This table holds calculated minimum direct gap and electron affinity for 12 films that contain gallium. I ran the calculations in GPAW at the SCAN level. For the structures I relied on a prior relaxation with PBEsol.

```
crystal,crystal structure,film,minimum direct gap (eV),electron affinity (eV)
Ga2AsP(11-20),R3m,3.9 Å,2.2,3.69
Al2GaAsP2(11-20),P3m1,3.9 Å,2.5,3.72
GaP(110),zinc blende,3.8 Å,2.4,3.74
AlGa2P3(100),Imm2,3.9 Å,2.5,3.75
AlGaSbP(11-20),P3m1,12.3 Å,0.9,3.98
GaAs(110),zinc blende,8.0 Å,1.5,3.99
GaIn2P3(100),I-4m2,10.1 Å,1.5,4.20
Al3Ga2As3P2(010),Cm,7.9 Å,1.7,4.21
Ga2InN3(110),Cmc2_1,9.9 Å,1.4,4.33
GaBAs2(11-20),R3m,7.4 Å,1.3,4.39
GaTlAsP(11-20),R3m,6.2 Å,0.6,4.66
GaBP2(11-20),P3m1,5.2 Å,0.5,5.32
```

Where the electron affinity is larger, the minimum direct gap tends to be smaller. I note Al3Ga2As3P2(010) and AlGaSbP(11-20) as one departure from the rule. The electron affinity of Al3Ga2As3P2(010) (4.21 eV) is larger than that of AlGaSbP(11-20) (3.98 eV), and still its minimum direct gap, 1.7 eV, is larger than 0.9 eV.